Calculated work function and density of states near the Fermi level of films with (10-10) faces

Below are the calculated work function and density of states near the Fermi level of 10 films with (10-10) faces. All values were obtained with r2SCAN+rVV10 in VASP 6.6.1. The crystal structures had been relaxed beforehand with PBEsol.

| crystal | crystal structure | film | work function (eV) | DOS within 0.2 eV of the Fermi level (states/eV per atom) |
|---|---|---|---|---|
| Pt2Si(10-10) | P-62m | 16.9 Å | 5.24 | 0.22 |
| NiAs(10-10) | – | 9 Å, As at the surface | 5.05 | 0.66 |
| Ni(10-10) | hcp | 6.4 Å | 4.89 | 1.45 |
| WMoSi2(10-10) | P-3m1 | 10.7 Å | 4.70 | 0.54 |
| TaNbWP3(10-10) | – | 10 Å, W at the surface | 4.65 | 0.61 |
| Tc(10-10) | hcp | 11.8 Å | 4.55 | 0.90 |
| Sc2AgAuGe2(10-10) | – | 8 Å, Au at the surface | 4.13 | 0.47 |
| Zr2HfN3(10-10) | P-3m1 | 11.1 Å | 3.90 | 0.36 |
| Y3Mg3InTl2(10-10) | – | 13 Å, In at the surface | 3.55 | 0.61 |
| LaZnNi(10-10) | P-62m | 18.5 Å | 2.76 | 0.72 |

Sorting by the work function does not bring the density of states near the Fermi level into any recognizable order. The work function ranges from 2.76 eV for LaZnNi(10-10) to 5.24 eV for Pt2Si(10-10).